# Ionisation energy, mean nearest-neighbour distance and surface energy, films that contain magnesium

Calculated ionisation energy, mean nearest-neighbour distance and surface energy of 9 films that contain magnesium. Method PBE, program GPAW.

| crystal | crystal structure | film | ionisation energy (eV) | mean nearest-neighbour distance (Å) | surface energy (J/m²) |
|---|---|---|---|---|---|
| MgZn2SeS2(100) | I-4m2 | 8.0 Å | 5.997 | 2.354 | 0.42 |
| MgZnSe2(11-20) | R3m | 6.2 Å | 5.845 | 2.462 | 0.39 |
| CaMgF4(010) | Cmmm | 3.6 Å | 6.772 | 2.097 | 0.66 |
| MgGeO3(001) | C2/c | 5.1 Å | 6.351 | 1.813 | 1.04 |
| MgSnAs2(11-20) | R3m | 6.4 Å | 5.006 | 2.579 | 0.51 |
| MgZnO2(11-20) | R3m | 9.8 Å | 5.529 | 1.945 | 1.09 |
| MgCdSe2(11-20) | P3m1 | 4.3 Å | 6.173 | 2.544 | 0.28 |
| MgSe(110) | rock salt | 5.8 Å | 4.550 | 2.690 | 0.84 |
| SrMgTeSe(11-20) | R3m | 6.5 Å | 4.304 | 2.748 | 0.48 |

The highest ionisation energy belongs to CaMgF4(010) at 6.772 eV, the lowest ionisation energy to SrMgTeSe(11-20) at 4.304 eV. Ionisation energy tends to fall as mean nearest-neighbour distance rises in this table. MgCdSe2(11-20) and MgZnO2(11-20) go against this. MgCdSe2(11-20) has the larger mean nearest-neighbour distance (2.544 Å against 1.945 Å) but a higher ionisation energy (6.173 eV against 5.529 eV). Similar mean nearest-neighbour distance, different ionisation energy: MgSnAs2(11-20) has 2.579 Å and 5.006 eV, MgCdSe2(11-20) has 2.544 Å and 6.173 eV.